Crystals that contain calcium and their calculated net spin moments per atom

For 11 crystals that contain calcium, the net spin moments per atom listed in the table are results of calculations carried out with VASP at the r2SCAN level. Structural relaxation preceded the calculations and was performed with PBE+U. The mean atomic mass requires no calculation, since it is fixed by the formula of each crystal.

| crystal | structure | mean atomic mass (u) | net moment per atom (μB) |
|---|---|---|---|
| CaVB2O6 | P-1 | 20.86 | 0.10 |
| NaCaVF6 | P-31c | 25.33 | 0.22 |
| CaV2GeO8 | C2/c | 28.55 | 0.00 |
| CaScMnO4 | P2_12_12_1 | 29.14 | 0.00 |
| Ca6V3FeO12 | R32 | 29.14 | 0.41 |
| CaMn5O8 | C2 | 31.63 | 0.36 |
| Ca3Fe2Ge4O14 | P321 | 32.45 | 0.00 |
| Ca2Mn3O5 | Cmmm | 32.50 | 1.24 |
| Ca2CrInO5 | Ima2 | 36.33 | 0.00 |
| Ca3MnPtO6 | R-3c | 42.39 | 0.00 |
| Ca3Ta2NiO9 | P-3m1 | 45.65 | 0.13 |

Across the table, the net spin moment per atom and the mean atomic mass appear largely unrelated.